## Surface energy and maximum atomic spin moment of films that contain platinum

I calculated the surface energy and maximum atomic spin moment of 12 films that contain platinum with PBEsol in FLEUR, and the table below lists the results.

| crystal | crystal structure | film | surface energy (J/m²) | max. spin moment of an atom (μB) |
|---|---|---|---|---|
| Mn2PdPt(110) | Pmmm | 8.9 Å | 1.62 | 3.95 |
| FePt3(111) | Cu3Au type | 8.9 Å | 1.90 | 3.25 |
| FeNiPt2(110) | Pmmm | 8.6 Å | 2.03 | 3.12 |
| FeCo2Pt3(110) | P4/mmm | 7.5 Å | 2.55 | 3.11 |
| Fe2PdPt(100) | I4/mmm | 3.8 Å | 2.24 | 3.06 |
| FeCoPt2(110) | Pmmm | 8.7 Å | 2.05 | 3.06 |
| FePt(101) | P4/mmm | 6.5 Å | 2.11 | 3.01 |
| FeNi2Pt(110) | Pmmm | 6.3 Å | 2.08 | 3.00 |
| Fe2NiPt(110) | Pmmm | 4.2 Å | 2.22 | 2.96 |
| CoPt(110) | P4/mmm | 9.4 Å | 2.60 | 2.03 |
| Ni3Pt(111) | Cu3Au type | 4.2 Å | 2.12 | 0.79 |
| NiPt(110) | P4/mmm | 13.3 Å | 2.45 | 0.78 |

I see the surface energy and the maximum atomic spin moment moving in opposite directions in most cases: a crystal with a higher surface energy usually has a smaller maximum atomic spin moment. Compare FeCo2Pt3(110) with FeNi2Pt(110): the first has the higher surface energy (2.55 J/m² against 2.08 J/m²) and still the larger maximum atomic spin moment (3.11 μB against 3.00 μB). A similar surface energy does not mean a similar maximum atomic spin moment here: FePt(101) has 2.11 J/m² and 3.01 μB, Ni3Pt(111) has 2.12 J/m² and 0.79 μB. The surface energy ranges from 1.62 J/m² for Mn2PdPt(110) to 2.60 J/m² for CoPt(110). For the 3 entries that contain cobalt, the mean surface energy comes to 2.40 J/m², compared with 2.09 J/m² for all others.